This memo reports the Poisson's ratio, band gap and volume per atom of 15 crystals of four elements. All values were calculated with PBE using the unnamed plane-wave code.

```
crystal      structure  Poisson's ratio  band gap (eV)  volume per atom (Å³)
Sr3MgNb2O9       P-3m1            0.259           2.81                 13.16
In4AsPO10           P1            0.277           1.79                 13.53
Si4GePbN8           Pm            0.298           1.43                 12.10
CaSn2PbO6       P4/mmm            0.269           1.25                 13.71
Li4Ag4SO3         Imm2            0.402           1.13                 15.76
MgZnCdTe3         P3m1            0.321           0.97                 33.37
Cd2AgCCl        P4/mmm            0.352           0.68                 18.87
GaPb2SbO6       P4/mmm            0.285           0.50                 13.02
ZnCd3Te2Se2       Fmm2            0.329           0.45                 31.15
Na2MnFeF6         C2/m            0.342           0.36                 12.63
SrAl2GaSi        P-3m1            0.286           0.00                 23.54
TiAu2MoO6       P4/mmm            0.378           0.00                 12.12
BaMnBiAs        I4/mmm            0.231           0.00                 28.91
Ga4SbAs2P        P-42m            0.231           0.00                 24.46
KHf2TiO6         Fm-3m            0.281           0.00                 13.87
```

Comparing Poisson's ratio with volume per atom across the table does not reveal a consistent trend.